**Computed density of states near the Fermi level and density for a set of crystals that contain nickel**

The table below lists the density of states near the Fermi level and density of 16 crystals that contain nickel. All values were calculated with HSE06 using the unnamed code.

\begin{tabular}{lrrr}
\hline
crystal & structure & DOS within 0.2 eV of the Fermi level (states/eV per atom) & density (g/cm³) \\
\hline
Ni2Pt2SiGe & P4mm & 0.095 & 12.967 \\
Ni2Pd2SiGe & P4mm & 0.123 & 9.229 \\
CoNiGe2 & Pmc2\_1 & 0.134 & 8.449 \\
Nb2NiSi2 & Immm & 0.190 & 7.127 \\
NiPtSiGe & Pmn2\_1 & 0.230 & 10.396 \\
Al4CoNi2Rh & Pmmm & 0.250 & 6.696 \\
Al2Ni & P-62m & 0.292 & 4.720 \\
Al3NiRu2 & P4/mmm & 0.295 & 7.406 \\
CoNi2Mo2Si4 & P3m1 & 0.310 & 6.476 \\
Al3CoNiCu & Amm2 & 0.319 & 5.852 \\
TiAl2NiCu4 & Pmmm & 0.397 & 6.651 \\
In2Ni6C & Fm-3m & 0.451 & 9.269 \\
Ni4Mo & I4/m & 0.619 & 9.768 \\
V3Ni2 & I4/mmm & 0.630 & 7.602 \\
Ti6AlNi & Pm-3 & 0.771 & 4.939 \\
NiPt & CsCl type & 1.013 & 16.433 \\
\hline
\end{tabular}

The density of states near the Fermi level of NiPt, 1.013 states/eV per atom, is the highest in the table, while that of Ni2Pt2SiGe, 0.095 states/eV per atom, is the lowest. Knowing the density of a crystal here tells us little about its density of states near the Fermi level. The 4 crystals that contain germanium have a mean density of states near the Fermi level of 0.146 states/eV per atom, while the others average 0.461 states/eV per atom.